## Numerical results for crystals that contain calcium: density, mean nearest-neighbour distance and band gap

Calculations with revPBE in GPAW gave the density, mean nearest-neighbour distance and band gap of 10 crystals that contain calcium, which the table reports. The calculations do not determine the mean atomic mass, which the formula gives.

| crystal | structure | density (g/cm³) | mean nearest-neighbour distance (Å) | mean atomic mass (u) | band gap (eV) |
|---|---|---|---|---|---|
| CaF2 | fluorite | 2.976 | 2.4186 | 26.0 | 7.18 |
| CaZrO3 | cubic perovskite | 4.164 | 2.2472 | 35.9 | 3.32 |
| CaHfAl2O6 | P4/mmm | 5.989 | 1.9966 | 36.9 | 2.20 |
| CaSnO3 | cubic perovskite | 5.049 | 2.2099 | 41.4 | 1.31 |
| CaBe2CS | P3m1 | 2.555 | 2.0480 | 20.4 | 1.30 |
| SrCaSn2O6 | Fm-3m | 5.533 | 2.2228 | 46.1 | 1.11 |
| CaGa2P2 | P6_3/mmc | 3.616 | 2.5748 | 48.3 | 0.21 |
| CaCd2As2 | P-3m1 | 5.408 | 2.8260 | 82.9 | 0.20 |
| CaCd | CsCl type | 4.271 | 3.3768 | 76.2 | 0.00 |
| SrCaCd2 | Heusler | 4.507 | 3.4811 | 88.1 | 0.00 |

Of all entries, SrCaCd2 has the largest mean nearest-neighbour distance (3.4811 Å) and CaHfAl2O6 the smallest mean nearest-neighbour distance (1.9966 Å). The mean nearest-neighbour distance and the mean atomic mass tend to rise together: where the mean nearest-neighbour distance is larger, the mean atomic mass is mostly higher as well. Compared with CaSnO3, CaF2 has a larger mean nearest-neighbour distance (2.4186 Å against 2.2099 Å) but a mean atomic mass that is lower (26.0 u against 41.4 u). This pair runs against the tendency.